## Density of states near the Fermi level, defect formation energy and maximum shift of a host atom across a set of hydrogen interstitials

Calculations with PBE in the unnamed code provide the density of states near the Fermi level, defect formation energy and maximum shift of a host atom of the 13 hydrogen interstitials gathered in the table below.

```
crystal   crystal structure                                                                     defect  DOS within 0.4 eV of the Fermi level (states/eV per atom)  defect formation energy (eV)  max. shift of a host atom (Å)
GaIn6Sb               P-6m2                                           H interstitial, cell of 25 atoms                                                       0.47                          0.48                           0.73
Tl2Pt                I4/mcm                                           H interstitial, cell of 25 atoms                                                       0.43                          0.36                           0.29
Ni2SiGe                Pmm2                                           H interstitial, cell of 33 atoms                                                       0.45                          0.50                           0.28
AlAg                   Pmmn  H interstitial, −1.2% biaxial strain in the (010) plane, cell of 33 atoms                                                       0.27                          0.87                           0.19
BaPd2As2             P4/mmm                                           H interstitial, cell of 31 atoms                                                       0.37                          0.07                           0.13
LaCu2Ge2             I4/mmm                                           H interstitial, cell of 26 atoms                                                       0.26                          0.50                           0.13
ZrGa3                I4/mmm                                           H interstitial, cell of 33 atoms                                                       0.24                          0.60                           0.13
Nb2CN                  P3m1                                           H interstitial, cell of 37 atoms                                                       0.58                         -0.45                           0.12
HfW5N6                P-31m                                           H interstitial, cell of 37 atoms                                                       0.41                          1.82                           0.10
TiSi                   Pnma                                           H interstitial, cell of 33 atoms                                                       0.41                          0.22                           0.07
YTiSi                P4/nmm                                           H interstitial, cell of 25 atoms                                                       0.97                         -0.74                           0.07
VNi3                 I4/mmm                                           H interstitial, cell of 37 atoms                                                       0.83                          0.15                           0.07
Re2C               P6_3/mmc                                           H interstitial, cell of 25 atoms                                                       0.25                          0.63                           0.02
```

- The highest density of states near the Fermi level in the table belongs to the H interstitial in YTiSi and the lowest to the H interstitial in ZrGa3, the two values being 0.97 states/eV per atom and 0.24 states/eV per atom.
- A tendency can be seen between the two properties, in that a higher density of states near the Fermi level usually comes with a lower defect formation energy.
- The tendency does not hold everywhere. Compared with the H interstitial in BaPd2As2, the H interstitial in GaIn6Sb has the higher density of states near the Fermi level (0.47 states/eV per atom against 0.37 states/eV per atom) but a defect formation energy that is higher, 0.48 eV against 0.07 eV.
- The H interstitial in HfW5N6 and the H interstitial in LaCu2Ge2 form another such case. The density of states near the Fermi level of the H interstitial in HfW5N6 (0.41 states/eV per atom) is higher than that of the H interstitial in LaCu2Ge2 (0.26 states/eV per atom), and still the defect formation energy of the H interstitial in HfW5N6 is higher, at 1.82 eV compared with 0.50 eV.
- Averaged over the 3 crystals that contain silicon, the density of states near the Fermi level comes to 0.61 states/eV per atom, compared with 0.41 states/eV per atom for the remainder.

All defects are taken to be neutral, with energies given for the exchange of atoms with the pure elements.